This record gives calculated band gaps for 11 crystals that contain oxygen. The calculations were run in FLEUR with PBEsol. The mean atomic mass listed was obtained from the formula of each crystal. Band gaps from PBEsol tended to fall short of measured gaps.

```
crystal            structure  mean atomic mass (u)  band gap (eV)
CuBiTeO               P4/nmm                 104.0            0.0
InCuO                   Cmme                  64.8            0.0
HfNb2Pb3O9              Cmmm                  75.3            0.0
V2GaAgO6              P4/mmm                  37.5            0.0
SrCaPb2O6             P4/mmm                  63.8            0.0
MoO2                fluorite                  42.6            0.2
NiWO4                   P2/c                  51.1            0.4
TiO2                  rutile                  26.6            1.8
BaO                 P6_3/mmc                  76.7            2.2
HfPbO3      cubic perovskite                  86.7            2.4
Zr3Hf2O10               R-3m                  52.7            3.4
```

Sorting the entries by band gap did not bring any order into the mean atomic mass. Averaged over the 3 crystals that contain hafnium, the band gap was 1.9 eV. For the rest it was 0.6 eV.